9 crystals that contain copper are listed below with their elastic constant C13 and density. All values were calculated with PET-OMat-S in UPET.

| crystal | structure | C13 (GPa) | density (g/cm³) |
|---|---|---|---|
| CuAuSb | P4/nmm | 90 | 11.1 |
| Fe2CuAuAs2 | P-4m2 | 89 | 9.5 |
| Zn2Cu5 | R-3m | 85 | 8.5 |
| CoNi3Cu8Ag4 | P3m1 | 84 | 9.3 |
| Co6Cu | P-3m1 | 83 | 9.0 |
| Mn2NiCu | R3m | 82 | 8.7 |
| CaHfCu10 | P6/mmm | 80 | 8.2 |
| CuAgN | P6_3/mmc | 69 | 7.9 |
| CuInS2 | I-42d | 55 | 4.6 |

Of all entries, CuAuSb shows the highest density (11.1 g/cm³) and CuInS2 the lowest density (4.6 g/cm³). In most cases, the elastic constant C13 is higher where the density is higher. One case against the trend: for Co6Cu the density is 9.0 g/cm³ and the elastic constant C13 is 83 GPa, for Zn2Cu5 the density is 8.5 g/cm³ and the elastic constant C13 is 85 GPa. The higher density here comes with the lower elastic constant C13.